Below are 12 crystals of three elements, each with its elastic constant C12 and maximum zone-centre phonon frequency without LO shift as calculated with optB88-vdW in SIESTA.

| crystal | structure | C12 (GPa) | max. phonon at Γ, no LO shift (cm⁻¹) |
|---|---|---|---|
| ReTcO6 | P4/mmm | 250.64 | 889.61 |
| YAlO3 | cubic perovskite | 118.05 | 778.14 |
| Rb2Sn2O5 | P4/mmm | 107.78 | 643.34 |
| YAlN2 | P3m1 | 81.03 | 737.17 |
| Y4PN3 | Pm-3m | 55.62 | 420.94 |
| In2SbP | P3m1 | 33.48 | 280.34 |
| LiAg3Cl4 | P-43m | 31.68 | 361.84 |
| GaInS2 | P-6m2 | 27.59 | 332.05 |
| LiMgBi | P4/nmm | 26.55 | 341.40 |
| Al3Sb2As | I-4m2 | 21.06 | 346.54 |
| RbHgBr3 | cubic perovskite | 18.18 | 167.02 |
| KPbCl3 | cubic perovskite | 6.91 | 176.50 |

Ranking the crystals by elastic constant C12 and by maximum zone-centre phonon frequency without LO shift gives broadly similar orders, with a higher elastic constant C12 usually meaning a higher maximum zone-centre phonon frequency without LO shift. Counter to this tendency, the maximum zone-centre phonon frequency without LO shift of In2SbP (280.34 cm⁻¹) is lower than that of Al3Sb2As (346.54 cm⁻¹), even though the elastic constant C12 of In2SbP is higher (33.48 GPa vs 21.06 GPa).

The maximum zone-centre phonon frequency without LO shift ranges from 167.02 cm⁻¹ for RbHgBr3 to 889.61 cm⁻¹ for ReTcO6. Averaged over the 3 crystals that contain oxygen, the maximum zone-centre phonon frequency without LO shift is 770.36 cm⁻¹, compared with 351.53 cm⁻¹ for the rest.